# Crystals of space group P222, lattice parameter b and formation energy

Table of lattice parameter b and formation energy, calculated with r2SCAN in VASP 6.6.1, covering 9 crystals of space group P222.

```
crystal       b (Å)  formation energy (eV/atom)
AlGa2InSb4    7.866                        0.06
AlInAu2Sb4    7.751                        0.07
Mg2Cd3Hg3Te8  6.553                       -0.54
GaInCdTe4     6.268                       -0.48
Mg2Cd3Hg3Se8  6.124                       -0.73
Mg2Cd3Hg3S8   5.860                       -0.78
GaInCdSe4     5.833                       -0.73
GaInCdS4      5.607                       -0.80
ZrHfTiGeO8    5.069                       -3.22
```

In crystals whose lattice parameter b is larger, the formation energy is mostly higher. The trend fails for AlGa2InSb4 and AlInAu2Sb4. Although the lattice parameter b of AlGa2InSb4 is larger (7.866 Å, against 7.751 Å), its formation energy is lower, at 0.06 eV/atom against 0.07 eV/atom. Replacing one element by the next one down its group raises the formation energy each time: Mg2Cd3Hg3S8 -0.78 eV/atom, Mg2Cd3Hg3Se8 -0.73 eV/atom, Mg2Cd3Hg3Te8 -0.54 eV/atom.